The table listed the density of states near the Fermi level and distance to the site's neighbours of 13 point defects in crystals that contain molybdenum, calculated with PBEsol in the unnamed plane-wave code.

| crystal | crystal structure | defect | DOS within 0.4 eV of the Fermi level (states/eV per atom) | mean distance to neighbours (Å) |
|---|---|---|---|---|
| HfVMo2 | P2/m | 25% Ta | 1.004 | 2.954 |
| PtMo3 | Pm-3n | Au-doped, cell of 32 atoms | 0.964 | 2.789 |
| Ta3WMo2 | Amm2 | 25% Ag | 0.776 | 2.957 |
| ZrMo2 | I4_1/amd | Nb-doped, −0.8% biaxial strain in the (001) plane, cell of 24 atoms | 0.633 | 3.132 |
| AgMo | P2_1/m | Nb-doped, cell of 32 atoms | 0.564 | 2.855 |
| TaMoN2 | P-6 | 11.1% Nb | 0.496 | 2.154 |
| MoP | P6_3/mmc | 6.25% C | 0.424 | 2.288 |
| ZrMoN2 | P-6m2 | 12.5% W | 0.405 | 2.101 |
| ZrHf3Mo2N6 | R3 | Nb-doped, cell of 48 atoms | 0.393 | 2.260 |
| MoP2 | Cmc2_1 | 25% Ag | 0.327 | 2.677 |
| V2W2MoC3N2 | Cm | 16.7% S | 0.242 | 2.263 |
| TiW2MoO8 | Cm | 6.25% N | 0.235 | 1.944 |
| W2MoSi4Ge2 | Cm | Ga-doped, cell of 27 atoms | 0.201 | 2.657 |

Of the crystals listed, Nb-doped ZrMo2 had the largest distance to the site's neighbours, 3.132 Å, and TiW2MoO8 with 6.25% N had the smallest distance to the site's neighbours, 1.944 Å. Crystals with a larger distance to the site's neighbours tended to have a higher density of states near the Fermi level as well.

Compared with ZrMoN2 with 12.5% W, Ga-doped W2MoSi4Ge2 had a larger distance to the site's neighbours, 2.657 Å against 2.101 Å, but a lower density of states near the Fermi level, 0.201 states/eV per atom against 0.405 states/eV per atom, contrary to the tendency. The 4 crystals that contain nitrogen had a mean distance to the site's neighbours of 2.194 Å, the others a mean of 2.695 Å.